**Table: minimum direct gap and longitudinal speed of sound of crystals of space group C2/m**

I've put the minimum direct gap and longitudinal speed of sound of 9 crystals of space group C2/m into the table below. The figures come from PBEsol calculations run in VASP 6.6.1. Bear in mind that these calculations say nothing about whether every one of these crystals can be made. Some are known only as predictions.

\begin{tabular}{lrr}
\hline
crystal & minimum direct gap (eV) & longitudinal speed of sound (km/s) \\
\hline
K4NiPdAs4 & 0.271 & 3.243 \\
KHgTe & 0.529 & 2.261 \\
NbCuO3 & 1.158 & 3.927 \\
YSc2InN4 & 1.238 & 7.744 \\
Ba2Bi2Se3O2 & 1.336 & 3.274 \\
Sc2Al2InN5 & 1.937 & 8.681 \\
YScIn2N4 & 1.970 & 6.701 \\
HfGeO4 & 3.744 & 5.397 \\
Li3Al2GaO6 & 5.355 & 8.274 \\
\hline
\end{tabular}

Sc2Al2InN5 has the highest longitudinal speed of sound in the table, at 8.681 km/s, and KHgTe the lowest, at 2.261 km/s. If you compare two crystals, the one with the larger minimum direct gap usually has the higher longitudinal speed of sound as well. There are exceptions, such as HfGeO4 compared with YSc2InN4. The minimum direct gap is larger for HfGeO4, at 3.744 eV rather than 1.238 eV, and yet the longitudinal speed of sound is lower, at 5.397 km/s rather than 7.744 km/s. Averaged over the 3 crystals that contain indium, the longitudinal speed of sound is 7.709 km/s. For the others it is 4.396 km/s.